Using VASP and PBEsol, the density and volume per atom were calculated for 10 crystals of space group Imm2. The results are tabulated below. The mean atomic mass requires no calculation beyond the chemical formula of each crystal.

```
crystal,mean atomic mass (u),density (g/cm³),volume per atom (Å³)
SiGeO4,27.45,2.416,18.9
AgNO2,38.47,4.799,13.3
Al2GaAsP2,43.43,3.408,21.2
Hf2GeSnO8,56.36,8.056,11.6
Al2InSbP2,58.75,3.984,24.5
Ni8SiGe3,59.63,8.814,11.2
TaVC2,63.98,10.353,10.3
In5P3N2,69.50,5.536,20.8
HfTiWN3,75.37,12.223,10.2
ZrHfTa2NbC5,78.46,11.313,11.5
```

- The volumes per atom and densities broadly run against each other: where the volume per atom is larger, the density is mostly lower.
- The trend does not hold for Al2InSbP2 and SiGeO4. Although the volume per atom of Al2InSbP2 is larger (24.5 Å³ compared with 18.9 Å³), its density of 3.984 g/cm³ is higher than the 2.416 g/cm³ of SiGeO4.
- That Al2InSbP2 is denser than SiGeO4 while having the larger volume per atom is explained by its heavier atoms. The mean atomic mass is 58.75 u for Al2InSbP2 and 27.45 u for SiGeO4, and density is the ratio of mean atomic mass to volume per atom.
- The largest volume per atom in the table belongs to Al2InSbP2 (24.5 Å³), and the smallest to HfTiWN3 (10.2 Å³).